## Crystals of space group I-4m2 that contain nitrogen, calculated formation energy and density of states near the Fermi level

For 12 crystals of space group I-4m2 that contain nitrogen, formation energy and density of states near the Fermi level were calculated with PBEsol using VASP. The results are listed below.

| crystal | formation energy (eV/atom) | DOS within 0.2 eV of the Fermi level (states/eV per atom) |
|---|---|---|
| Zr2HfTiN4 | -1.93 | 0.360 |
| ZrHfTi2N4 | -1.92 | 0.384 |
| Al3AsN2 | -0.84 | 0.142 |
| HfMoCN | -0.84 | 0.561 |
| WMoN | -0.34 | 0.646 |
| AlIn2PN2 | -0.34 | 0.081 |
| AlIn2SbN2 | -0.29 | 0.315 |
| AlIn2AsN2 | -0.28 | 0.121 |
| Al2InSbN2 | -0.23 | 0.365 |
| HfSeSN2 | -0.21 | 0.548 |
| CrWCN | -0.10 | 0.645 |
| B3SbN2 | -0.04 | 0.211 |

Density of states near the Fermi level is highest for WMoN (0.646 states/eV per atom) and lowest for AlIn2PN2 (0.081 states/eV per atom). No clear link between formation energy and density of states near the Fermi level appears in these data. The 5 crystals that contain aluminium have a mean density of states near the Fermi level of 0.205 states/eV per atom. The others average 0.479 states/eV per atom. Going down the group gives a rising density of states near the Fermi level at every step: AlIn2PN2 0.081 states/eV per atom, AlIn2AsN2 0.121 states/eV per atom, AlIn2SbN2 0.315 states/eV per atom.